### Calculated densities of states near the Fermi level for crystals that contain nitrogen

Calculated with LDA in Quantum ESPRESSO 7.5, the densities of states near the Fermi level of 14 crystals that contain nitrogen are collected in the table below. The geometries used here were relaxed with PBE in an earlier step. The mean atomic mass comes from the chemical formula, not from the calculations.

| crystal | structure | DOS within 0.2 eV of the Fermi level (states/eV per atom) | mean atomic mass (u) |
|---|---|---|---|
| Mn6Hg2CN | P4/mmm | 1.05 | 76 |
| Hf3N2 | R3m | 0.61 | 113 |
| MoN | WC type | 0.56 | 55 |
| Hf4VCN4 | R3m | 0.42 | 83 |
| TaNb3CN3 | R3m | 0.42 | 64 |
| ZrTiNbN3 | Imm2 | 0.40 | 46 |
| Ti2Ta2CN3 | Pmm2 | 0.40 | 64 |
| In2SbN | P3m1 | 0.39 | 91 |
| Hf2NbN2 | R3m | 0.37 | 96 |
| ZrHf2Nb2N5 | I4mm | 0.35 | 70 |
| Zr2HfN3 | Immm | 0.33 | 67 |
| HfNb2CN2 | I4mm | 0.30 | 67 |
| Hf2CN | R-3m | 0.23 | 96 |
| NbN | NiAs type | 0.21 | 53 |

The density of states near the Fermi level does not follow the mean atomic mass in any clear way here. Mn6Hg2CN has the highest density of states near the Fermi level, 1.05 states/eV per atom, while NbN has the lowest, 0.21 states/eV per atom.